I calculated the volume per atom, minimum direct gap and density of 11 crystals that contain oxygen with PBEsol in Quantum ESPRESSO and list the results in the table below. The mean atomic mass in the table is not a result of the calculations but follows directly from each formula.

```
crystal,mean atomic mass (u),volume per atom (Å³),minimum direct gap (eV),density (g/cm³)
Li2BeSiO4 (Pc),14.37,8.83,6.3,2.7
Na2InH4ClO4 (P4/nmm),22.02,13.15,3.4,2.8
SnSiO4 (P6_3),35.13,19.15,3.1,3.0
RbLaTiO4 (I4mm),48.03,16.16,2.6,4.9
Cd2As2O7 (C2/m),44.24,13.93,2.0,5.3
YVPb2O6 (Amm2),65.02,15.30,2.6,7.1
Ba2ZrHfO6 (Fm-3m),64.04,14.54,3.4,7.3
Zr2HfO6 (I4/mmm),50.77,10.77,3.6,7.8
ScNbPb2O6 (Pmm2),64.83,13.64,2.3,7.9
ScAlBi2O6 (P4/mmm),58.59,11.80,1.0,8.2
Hf2TiSnO8 (I-42m),54.30,10.82,2.1,8.3
```

Sorting the crystals by volume per atom reveals no clear pattern in the density. Throughout, density is taken as the mean atomic mass (in u) divided by the volume per atom (in Å³), times 1.6605, which gives g/cm³. Whether all of these crystals can actually be made is not addressed by the calculations, and some of them exist only on paper.